Single layers: calculated electron affinity and ionisation energy

We have now completed PBEsol+SOC calculations in VASP for 10 single layers, and the table below gives the resulting electron affinity and ionisation energy for each of them. The structures used here were relaxed beforehand with PBEsol.

| crystal | electron affinity (eV) | ionisation energy (eV) |
|---|---|---|
| WTe2 | 3.584 | 4.48 |
| W3Te2S4 | 3.573 | 4.84 |
| TiCrCl6 | 5.076 | 5.16 |
| CuBr | 3.640 | 5.20 |
| PbBi2Te4 | 4.923 | 5.29 |
| BaBi2Te4 | 4.990 | 5.51 |
| AuBr | 5.456 | 5.79 |
| SnSeS | 5.315 | 6.14 |
| AgBr | 4.568 | 6.21 |
| HfSnS4 | 6.248 | 6.47 |

Of all the entries, HfSnS4 shows the highest ionisation energy, namely 6.47 eV, and WTe2 the lowest, namely 4.48 eV. The table suggests that a higher ionisation energy goes, more often than not, with a larger electron affinity. The comparison between AgBr and TiCrCl6 runs the other way. Although the ionisation energy of AgBr is higher, at 6.21 eV against 5.16 eV, its electron affinity is smaller, at 4.568 eV against 5.076 eV. The electron affinity of TiCrCl6 and of CuBr differs clearly (5.076 eV and 3.640 eV) even though their ionisation energy is nearly identical (5.16 eV and 5.20 eV).